Ionisation energy, minimum direct gap and electron affinity of films with (100) faces

I calculated the ionisation energy, minimum direct gap and electron affinity of 10 films with (100) faces with HSE06@PBE, running GPAW, and set out the values in the table below. I did not relax the structures with the method used for the properties but beforehand, with PBEsol.

```json
[
  {"crystal": "AlGa2As3(100)", "crystal structure": "Imm2", "film": "6.0 Å", "ionisation energy (eV)": 5.49, "minimum direct gap (eV)": 1.4, "electron affinity (eV)": 4.7},
  {"crystal": "AlGaInAs3(100)", "crystal structure": "Imm2", "film": "8.2 Å", "ionisation energy (eV)": 5.34, "minimum direct gap (eV)": 1.8, "electron affinity (eV)": 3.8},
  {"crystal": "Al4GaP5(100)", "crystal structure": "I-4", "film": "17.3 Å", "ionisation energy (eV)": 5.98, "minimum direct gap (eV)": 1.8, "electron affinity (eV)": 4.5},
  {"crystal": "Ga3AsP2(100)", "crystal structure": "Cmc2_1", "film": "17.5 Å", "ionisation energy (eV)": 5.52, "minimum direct gap (eV)": 2.1, "electron affinity (eV)": 3.6},
  {"crystal": "AlIn2P3(100)", "crystal structure": "Imm2", "film": "8.1 Å", "ionisation energy (eV)": 5.84, "minimum direct gap (eV)": 2.3, "electron affinity (eV)": 3.7},
  {"crystal": "CsRbO2(100)", "crystal structure": "Imm2", "film": "4.2 Å", "ionisation energy (eV)": 3.23, "minimum direct gap (eV)": 2.4, "electron affinity (eV)": 0.8},
  {"crystal": "MgGeN2(100)", "crystal structure": "Pna2_1", "film": "5.5 Å", "ionisation energy (eV)": 5.80, "minimum direct gap (eV)": 2.8, "electron affinity (eV)": 3.1},
  {"crystal": "Al5As2P3(100)", "crystal structure": "Imm2", "film": "3.9 Å", "ionisation energy (eV)": 6.35, "minimum direct gap (eV)": 2.9, "electron affinity (eV)": 3.5},
  {"crystal": "AlGaO3(100)", "crystal structure": "C2/m", "film": "17.5 Å", "ionisation energy (eV)": 8.18, "minimum direct gap (eV)": 5.0, "electron affinity (eV)": 3.2},
  {"crystal": "HfO2(100)", "crystal structure": "P4_2/nmc", "film": "16.0 Å", "ionisation energy (eV)": 6.72, "minimum direct gap (eV)": 5.4, "electron affinity (eV)": 1.3}
]
```

No crystal in the table exceeds HfO2(100) in minimum direct gap (5.4 eV), and none falls below AlGa2As3(100) (1.4 eV). Looking down the table, I see that the crystals with a larger minimum direct gap mostly show a smaller electron affinity. A counterexample: AlGaO3(100) (minimum direct gap 5.0 eV, electron affinity 3.2 eV) and CsRbO2(100) (minimum direct gap 2.4 eV, electron affinity 0.8 eV). The minimum direct gap of AlGaO3(100) is larger, yet its electron affinity is larger.